On the mean nearest-neighbour distance and density of crystals of space group C222_1

The table below lists the mean nearest-neighbour distance and density of 8 crystals of space group C222_1, which I calculated with SevenNet-l3i5+D3(BJ) in SevenNet 0.13.0. The mean atomic mass in the table is not a result of the calculations. It follows directly from the formula.

| crystal | mean nearest-neighbour distance (Å) | density (g/cm³) | mean atomic mass (u) |
|---|---|---|---|
| MgZnHgTe3 | 2.7165 | 5.81 | 112.2 |
| SnSe2 | 2.5635 | 4.48 | 92.2 |
| SiSe2 | 2.2943 | 3.68 | 62.0 |
| BaTiO3 | 2.0930 | 5.76 | 46.6 |
| SrMnO3 | 2.0324 | 5.24 | 38.1 |
| SiGeO4 | 1.6550 | 3.22 | 27.5 |
| SiCO4 | 1.4291 | 2.78 | 17.3 |
| H2O | 1.0770 | 1.18 | 6.0 |

I find the highest density for MgZnHgTe3, at 5.81 g/cm³, and the lowest for H2O, at 1.18 g/cm³. Where the mean atomic mass is higher, the density is mostly higher as well. Not every pair fits. For SnSe2 and BaTiO3 the mean atomic mass is 92.2 u and 46.6 u, the density 4.48 g/cm³ and 5.76 g/cm³, so SnSe2 has the lower density in spite of its higher mean atomic mass. Although the atoms of SnSe2 are heavier, it is less dense than BaTiO3. The reason is that they take up more room, 34.20 Å³ per atom against 13.45 Å³.